# Volume per atom and minimum direct gap of crystals of three elements

The table lists volume per atom and minimum direct gap for 16 crystals of three elements. All values were calculated with LAK in VASP 6.6.1.

| crystal | volume per atom (Å³) | minimum direct gap (eV) |
|---|---|---|
| BC2N (Pmm2) | 6.0 | 2.512 |
| GaAl3N4 (Pm-3m) | 8.6 | 3.127 |
| TaIrO4 (P2_1/c) | 11.8 | 0.891 |
| HfSnO4 (Cmmm) | 12.4 | 3.226 |
| Mg3CdO4 (P-4m2) | 13.1 | 2.346 |
| InAlN2 (P3m1) | 13.2 | 1.625 |
| ZrSiC2 (P3m1) | 13.6 | 1.282 |
| PbSb2O6 (P-31m) | 15.0 | 3.226 |
| GaBP2 (P-4m2) | 16.1 | 1.346 |
| GaBAs2 (P-4m2) | 18.7 | 1.143 |
| IrSbTe (P2_13) | 23.3 | 1.436 |
| Al2SbAs (R3m) | 27.1 | 1.012 |
| In5As4P (I-4m2) | 29.3 | 0.436 |
| Pb2SeS (Pmmm) | 29.7 | 1.098 |
| SnPb4Se5 (I4/mmm) | 31.0 | 0.724 |
| InAlSb2 (R3m) | 34.0 | 0.678 |

Where the volume per atom is larger, the minimum direct gap is usually smaller. The tendency does not hold for IrSbTe and TaIrO4. IrSbTe has a larger volume per atom (23.3 Å³ vs. 11.8 Å³). Its minimum direct gap is nonetheless larger (1.436 eV vs. 0.891 eV). Averaged over the 4 crystals that contain oxygen, the minimum direct gap is 2.422 eV. The remaining crystals give 1.368 eV.